**Worked example: mean nearest-neighbour distance, transverse speed of sound and formation energy of crystals that contain molybdenum**

We look at 7 crystals that contain molybdenum. The table gives their mean nearest-neighbour distance, transverse speed of sound and formation energy. The values were calculated in SevenNet with SevenNet-l3i5.

| crystal | structure | mean nearest-neighbour distance (Å) | transverse speed of sound (km/s) | formation energy (eV/atom) |
|---|---|---|---|---|
| W2MoC3 | Cm | 2.1966 | 3.656 | -0.21 |
| HfMoC | P3m1 | 2.1608 | 2.713 | -0.45 |
| Mo3As2P | R32 | 2.5202 | 2.707 | -0.36 |
| Cr2MoN3 | P-62c | 2.0775 | 4.404 | -0.46 |
| AlMo3 | Immm | 2.7106 | 2.476 | -0.10 |
| AgMo | WC type | 2.7829 | 1.861 | 0.56 |
| CrMoN2 | P-3m1 | 2.1102 | 3.898 | -0.44 |

As a rule, the mean nearest-neighbour distance is smaller in the crystals whose transverse speed of sound is higher. The rule is not strict. Not every pair follows the trend. Take W2MoC3 and HfMoC, with a transverse speed of sound of 3.656 km/s and 2.713 km/s. The mean nearest-neighbour distance values are 2.1966 Å and 2.1608 Å. So the mean nearest-neighbour distance of W2MoC3 is larger, against the trend. Of all the crystals, Cr2MoN3 has the highest transverse speed of sound. It is 4.404 km/s. At the other end stands AgMo, with 1.861 km/s.